# Calculated net spin moments per atom for crystals that contain chromium

This table holds the calculated net spin moments per atom of 16 crystals that contain chromium. The calculations were done in GPAW 26.7.0 at the revPBE level. For the geometry, we used structures that had already been relaxed with PBE. The mean atomic mass is taken from the formula of each crystal rather than from the calculations.

```
crystal,mean atomic mass (u),net moment per atom (μB)
Cr2Te3 (R-3),97.36,1.213
VCr3Te6 (R-3),97.25,1.105
VCrTe3 (R-3),97.15,1.012
V3CrTe6 (R-3),97.04,0.909
Zn2CrTe3 (Imm2),94.26,0.667
Cr2BiP (P-6m2),85.99,1.496
NaCrTe2 (R-3m),82.55,0.750
CrTlS2 (R3m),80.12,0.707
CrAuS2 (R3m),78.27,0.748
Hf2CrN3 (P-3m1),75.17,0.326
Cr2AsP (P-6m2),52.47,1.122
NaCrSeS (R3m),46.50,0.750
LaYCr2O6 (R3),42.78,0.000
Cr2CuS4 (P2/m),42.25,0.725
MnCrP2 (P-3m1),42.22,0.337
MnCrO4 (Cmmm),28.49,0.157
```

Cr2BiP has the largest net spin moment per atom of all entries (1.496 μB), while LaYCr2O6 has the smallest (0.000 μB). On the whole, a higher mean atomic mass tends to come with a larger net spin moment per atom. An exception: Zn2CrTe3 has a mean atomic mass of 94.26 u and Cr2AsP one of 52.47 u, so the mean atomic mass of Zn2CrTe3 is higher. Even so, the net spin moment per atom of Zn2CrTe3 (0.667 μB) is smaller than that of Cr2AsP (1.122 μB). Compare Hf2CrN3 with Cr2CuS4 as well: with 75.17 u against 42.25 u, Hf2CrN3 has the higher mean atomic mass, but with 0.326 μB against 0.725 μB, its net spin moment per atom is smaller. Compare LaYCr2O6 and Cr2CuS4: with a mean atomic mass of 42.78 u and 42.25 u, they are very close, yet the net spin moment per atom is 0.000 μB for one and 0.725 μB for the other.